All values of maximum zone-centre phonon frequency without LO shift and shear modulus in the table refer to 8 crystals that contain tungsten and were computed with UPET 0.3.1 at the PET-OMat-S level.

```
crystal           max. phonon at Γ, no LO shift (cm⁻¹)  shear modulus (GPa)
VWN2 (P3m1)                                        627               233.34
Rh2WMo (P4/mmm)                                    215               140.94
Co6WMo (P4/mmm)                                    252               123.85
TiW5N6 (C2/m)                                      672                93.96
TiTaAlW (P4mm)                                     296                80.68
Ti3WCN (Imm2)                                      682                71.95
NbAl2Co8W (P3m1)                                   397                63.07
TiTaW2 (Cmm2)                                      203                55.97
```

Within this table, the shear modulus and the maximum zone-centre phonon frequency without LO shift show no clear relation to each other.